### Calculated elastic constant C12 and lattice parameter a for crystals of space group I4/mmm

For 9 crystals of space group I4/mmm, the elastic constant C12 and lattice parameter a were calculated with AM05 using SIESTA, and the results are collected in the table below.

| crystal | C12 (GPa) | a (Å) |
|---|---|---|
| Sn5Te4S | 55.31 | 4.4165 |
| Bi2SeO2 | 73.75 | 3.9150 |
| BaCu2S2 | 32.27 | 3.8728 |
| Li2GeN2 | 17.66 | 3.8148 |
| SrCu2S2 | 30.53 | 3.7571 |
| Li2SiN2 | 22.94 | 3.7544 |
| Cu2PbS2 | 50.48 | 3.7099 |
| CaCu2S2 | 35.97 | 3.6402 |
| Sc2SeO2 | 59.10 | 3.5935 |

There is no evident trend linking the elastic constant C12 to the lattice parameter a across these entries. The elastic constant C12 ranges from 17.66 GPa for Li2GeN2 up to 73.75 GPa for Bi2SeO2.